For each of 10 crystals of space group C2/m, the table lists the density, effective electron mass, volume per atom and minimum direct gap. These are computed values, obtained with PBE+D4 as implemented in CP2K.

\begin{tabular}{lrrrr}
\hline
crystal & density (g/cm³) & electron mass (mₑ) & volume per atom (Å³) & minimum direct gap (eV) \\
\hline
NaLi2Bi3S6 & 5.40 & 0.256 & 21.95 & 1.39 \\
AgBiCl4 & 4.61 & 0.760 & 27.53 & 1.69 \\
AuBiCl4 & 5.26 & 0.706 & 28.84 & 1.10 \\
K4LiInF8 & 2.98 & 0.911 & 17.09 & 3.91 \\
Mg3Zn2O5 & 4.80 & 0.271 & 9.81 & 2.61 \\
AgPH2O2 & 3.58 & 0.732 & 13.35 & 2.67 \\
K4LiAlF8 & 2.70 & 0.612 & 15.03 & 5.82 \\
CuPH2O2 & 3.08 & 0.971 & 11.55 & 1.14 \\
LiPH2O2 & 1.60 & 1.018 & 12.44 & 5.40 \\
K4LiGaF8 & 2.93 & 0.783 & 15.60 & 4.67 \\
\hline
\end{tabular}

No crystal in the table exceeds the effective electron mass of LiPH2O2, which is 1.018 mₑ, and none falls below that of NaLi2Bi3S6, which is 0.256 mₑ. On the whole, a larger effective electron mass goes together with a lower density in this table. One exception is AgBiCl4. Its effective electron mass is larger than that of K4LiAlF8 (0.760 mₑ against 0.612 mₑ), and still its density, at 4.61 g/cm³, is higher than that of K4LiAlF8, at 2.70 g/cm³. The series K4LiAlF8 0.612 mₑ, K4LiGaF8 0.783 mₑ, K4LiInF8 0.911 mₑ replaces one element by the next heavier member of its group each time. The effective electron mass grows with every replacement. The 3 crystals that contain phosphorus have a mean effective electron mass of 0.907 mₑ. For the others, the mean is 0.614 mₑ.